# Density of states near the Fermi level and distance to the site's neighbours of point defects in crystals that contain sulfur

This table holds calculated density of states near the Fermi level and distance to the site's neighbours for 18 point defects in crystals that contain sulfur. The calculations used PBE+D3(BJ) and were run in the unnamed plane-wave code.

\begin{tabular}{lrrrr}
\hline
crystal & crystal structure & defect & DOS within 0.4 eV of the Fermi level (states/eV per atom) & mean distance to neighbours (Å) \\
\hline
Pt5Se8S2 & P-3m1 & 3.12\% Sb & 0.25 & 2.639 \\
TaWSe2S2 & P3m1 & 12.5\% As & 0.39 & 2.663 \\
TaS3 & P2\_1/m & P-doped, cell of 48 atoms & 0.12 & 2.476 \\
HfNbSnS6 & P3m1 & Ti-doped, cell of 36 atoms & 0.26 & 2.445 \\
TaS2 & P6\_3/mmc & 2.78\% Cl & 0.58 & 2.571 \\
TaMoSe2S2 & P3m1 & P-doped, cell of 24 atoms & 0.47 & 2.425 \\
PtSnSe3S & P3m1 & Sb-doped, cell of 24 atoms & 0.29 & 2.658 \\
NbWS4 & P-6m2 & Cl-doped, cell of 24 atoms & 0.38 & 2.482 \\
TaPt3Se6S2 & Pm & P-doped, cell of 36 atoms & 0.25 & 2.436 \\
NbWSe2S2 & P3m1 & 25\% Bi & 0.31 & 3.081 \\
ZrVS4 & P-6m2 & Cl-doped, +1\% biaxial strain in the (0001) plane, cell of 24 atoms & 0.47 & 2.637 \\
HfTaSeS3 & P3m1 & Nb-doped, cell of 24 atoms & 0.39 & 2.479 \\
NbMoS4 & Cm & Bi-doped, cell of 36 atoms & 0.41 & 2.953 \\
TaW2MoS8 & Pmm2 & P-doped, cell of 24 atoms & 0.28 & 2.446 \\
VWSe2S2 & P3m1 & 12.5\% As & 0.43 & 2.533 \\
GeSeS & P3m1 & 12.5\% P & 0.29 & 2.477 \\
TaMoS4 & P-6m2 & 25\% Sb & 0.22 & 2.599 \\
Pt3Se4S2 & P3m1 & 25\% Br & 0.44 & 2.674 \\
\hline
\end{tabular}

The largest distance to the site's neighbours is found for NbWSe2S2 with 25% Bi, with 3.081 Å. The smallest is found for P-doped TaMoSe2S2, with 2.425 Å. We find no clear trend of the distance to the site's neighbours with the density of states near the Fermi level in this set.